We calculated the density and volume per atom of 12 crystals of space group Pm-3m with PBE, running the calculations in VASP. The table gathers the results.

\begin{tabular}{lrr}
\hline
crystal & density (g/cm³) & volume per atom (Å³) \\
\hline
Hf3OF3 & 10.2 & 14.2 \\
CdBi3O & 10.0 & 25.1 \\
Ga3Ir2 & 9.5 & 20.6 \\
Ti2Ga3 & 4.6 & 21.8 \\
Mg3SnO4 & 4.4 & 11.9 \\
Ti3Si2 & 3.5 & 18.8 \\
O & 3.3 & 8.0 \\
Ca4Pt & 3.2 & 36.7 \\
Na3TeH & 3.0 & 21.6 \\
ScS4 & 2.4 & 23.5 \\
Mg3BeS & 1.7 & 21.8 \\
Li3GeN & 1.7 & 20.6 \\
\hline
\end{tabular}

If you look for a link between volume per atom and density here, you will not find a clear one. Density is the mean atomic mass divided by the volume per atom. With the mass in u and the volume in Å³, multiplying by 1.6605 gives the density in g/cm³. Of all the crystals listed, Ca4Pt has the largest volume per atom and O the smallest volume per atom, with 36.7 Å³ and 8.0 Å³.